For 6 crystals of space group P2_1/m, the lattice parameter b, volume per atom and lattice parameter c were calculated with LDA using the unnamed plane-wave code, and the results are given below.

```
crystal   b (Å)  volume per atom (Å³)  c (Å)
Cu2AgSn  4.3462                  14.8   5.63
NiPdSi2  3.3741                  12.9   5.78
Ti2CuRu  3.0440                  13.9   6.68
Ti2NiCu  3.0174                  13.0   6.45
Ti2CoCu  3.0123                  13.0   6.42
Ti2CuIr  3.0090                  14.0   6.63
```

The volume per atom showed no clear dependence on lattice parameter c across the table. The largest volume per atom was found for Cu2AgSn, at 14.8 Å³. The smallest volume per atom belonged to NiPdSi2, at 12.9 Å³.